Calculations with PBEsol in GPAW 26.7.0 were carried out for 14 crystals of space group P-3m1, and the resulting density of states near the Fermi level and minimum optical phonon frequency are tabulated below.

```json
[
  {"crystal": "Sc2BN3", "DOS within 0.2 eV of the Fermi level (states/eV per atom)": 0.015, "min. optical phonon at Γ (cm⁻¹)": -506.64},
  {"crystal": "Li5Al4", "DOS within 0.2 eV of the Fermi level (states/eV per atom)": 0.145, "min. optical phonon at Γ (cm⁻¹)": 116.25},
  {"crystal": "Zn3TeSe2", "DOS within 0.2 eV of the Fermi level (states/eV per atom)": 0.253, "min. optical phonon at Γ (cm⁻¹)": 36.54},
  {"crystal": "Ba2SrSi6", "DOS within 0.2 eV of the Fermi level (states/eV per atom)": 0.306, "min. optical phonon at Γ (cm⁻¹)": 65.49},
  {"crystal": "Ta2NbC3", "DOS within 0.2 eV of the Fermi level (states/eV per atom)": 0.319, "min. optical phonon at Γ (cm⁻¹)": 110.76},
  {"crystal": "TiAlWC", "DOS within 0.2 eV of the Fermi level (states/eV per atom)": 0.337, "min. optical phonon at Γ (cm⁻¹)": 87.86},
  {"crystal": "Sc3Si2Cl", "DOS within 0.2 eV of the Fermi level (states/eV per atom)": 0.358, "min. optical phonon at Γ (cm⁻¹)": 108.82},
  {"crystal": "AlInAs2", "DOS within 0.2 eV of the Fermi level (states/eV per atom)": 0.372, "min. optical phonon at Γ (cm⁻¹)": 88.02},
  {"crystal": "TaW2", "DOS within 0.2 eV of the Fermi level (states/eV per atom)": 0.427, "min. optical phonon at Γ (cm⁻¹)": 152.17},
  {"crystal": "Sn3Se2S", "DOS within 0.2 eV of the Fermi level (states/eV per atom)": 0.430, "min. optical phonon at Γ (cm⁻¹)": 38.86},
  {"crystal": "SrSn2Sb2", "DOS within 0.2 eV of the Fermi level (states/eV per atom)": 0.560, "min. optical phonon at Γ (cm⁻¹)": 34.61},
  {"crystal": "Fe2Si", "DOS within 0.2 eV of the Fermi level (states/eV per atom)": 0.587, "min. optical phonon at Γ (cm⁻¹)": 222.54},
  {"crystal": "BaV2H2", "DOS within 0.2 eV of the Fermi level (states/eV per atom)": 0.996, "min. optical phonon at Γ (cm⁻¹)": -226.67},
  {"crystal": "ZrTa", "DOS within 0.2 eV of the Fermi level (states/eV per atom)": 1.512, "min. optical phonon at Γ (cm⁻¹)": -98.36}
]
```

No clear relation between the minimum optical phonon frequency and the density of states near the Fermi level can be seen in this table. The highest minimum optical phonon frequency in the table is found for Fe2Si, at 222.54 cm⁻¹, and the lowest minimum optical phonon frequency for Sc2BN3, at −506.64 cm⁻¹. In the table, imaginary phonon frequencies are written as negative numbers. A negative entry therefore indicates that the structure is not stable in this form.